Calculated Fermi velocity and density of states near the Fermi level for 6 crystals of three elements follow. Method: AM05+SOC, program: Elk. These calculations start from structures relaxed with PBEsol. Mean atomic mass is not a calculated result. It follows from the formula.

| crystal | structure | mean atomic mass (u) | mean Fermi velocity (×10⁵ m/s) | DOS within 0.2 eV of the Fermi level (states/eV per atom) |
|---|---|---|---|---|
| AlRu2Mo | Heusler | 81 | 2.513 | 0.898 |
| VNi2Si | Heusler | 49 | 2.812 | 0.849 |
| CoAgSn2 | P-3m1 | 101 | 5.297 | 0.650 |
| CoCuSn2 | P-3m1 | 90 | 5.416 | 0.634 |
| CoNiSn2 | P-3m1 | 89 | 5.500 | 0.617 |
| CoAuSn2 | P-3m1 | 123 | 6.042 | 0.561 |

Sorted by Fermi velocity, the crystals stand in exactly the reverse order of the sort by density of states near the Fermi level. No monotonic trend in Fermi velocity down the group: CoCuSn2 5.416 ×10⁵ m/s, CoAgSn2 5.297 ×10⁵ m/s, CoAuSn2 6.042 ×10⁵ m/s.